In the table, 17 films with (010) faces are given with their electron affinity, band gap and ionisation energy, which were obtained from PBE0@PBE calculations in GPAW. The calculations were done on structures that had previously been relaxed with PBE.

| crystal | crystal structure | film | electron affinity (eV) | band gap (eV) | ionisation energy (eV) |
|---|---|---|---|---|---|
| BaGa2As2(010) | P2_1/c | 15.2 Å | 3.1 | 1.671 | 4.8 |
| Ge2SnTe2S(010) | Cm | 6.3 Å | 3.7 | 1.587 | 5.3 |
| BaSeS(010) | Cc | 9.9 Å | 2.4 | 2.946 | 5.4 |
| AlGaInAs3(010) | Imm2 | 6.2 Å | 4.2 | 1.599 | 5.8 |
| Na2Bi2TeS3(010) | Cm | 4.2 Å | 2.3 | 3.505 | 5.8 |
| Al2Ga2InAs5(010) | Cm | 6.2 Å | 4.2 | 1.692 | 5.9 |
| Mg2CdO3(010) | Immm | 9.0 Å | 2.7 | 3.945 | 6.6 |
| Zn2SeS(010) | Pmc2_1 | 13.7 Å | 3.4 | 3.381 | 6.8 |
| AlAgSeS(010) | Cc | 12.5 Å | 3.5 | 3.408 | 6.9 |
| Si2GeN4(010) | P2_1/m | 7.5 Å | 4.1 | 2.941 | 7.1 |
| Ge2SnN4(010) | P2_1/m | 6.4 Å | 4.9 | 2.243 | 7.2 |
| Ca2BrF3(010) | – | 8 Å, Br at the surface | 2.5 | 4.654 | 7.2 |
| LiInSe2(010) | Pna2_1 | 4.3 Å | 3.4 | 3.862 | 7.2 |
| Li2AgBr3(010) | C2/m | 12.0 Å | 2.7 | 4.690 | 7.4 |
| YTaO4(010) | P2/c | 16.6 Å | 2.4 | 6.733 | 9.2 |
| GeO2(010) | Pbcn | 13.5 Å | 5.8 | 3.664 | 9.5 |
| SiGeO4(010) | Cmmm | 12.4 Å | 4.8 | 4.815 | 9.6 |

The largest band gap in the table is found for YTaO4(010) (6.733 eV), the smallest for Ge2SnTe2S(010) (1.587 eV). In general, the band gap is larger where the ionisation energy is higher. Ge2SnN4(010) and Na2Bi2TeS3(010) go against this. Although the ionisation energy of Ge2SnN4(010) (7.2 eV) is higher than that of Na2Bi2TeS3(010) (5.8 eV), a smaller band gap is obtained for Ge2SnN4(010): 2.243 eV against 3.505 eV. The mean band gap is 1.654 eV for the 3 crystals that contain arsenic and 3.741 eV for all others.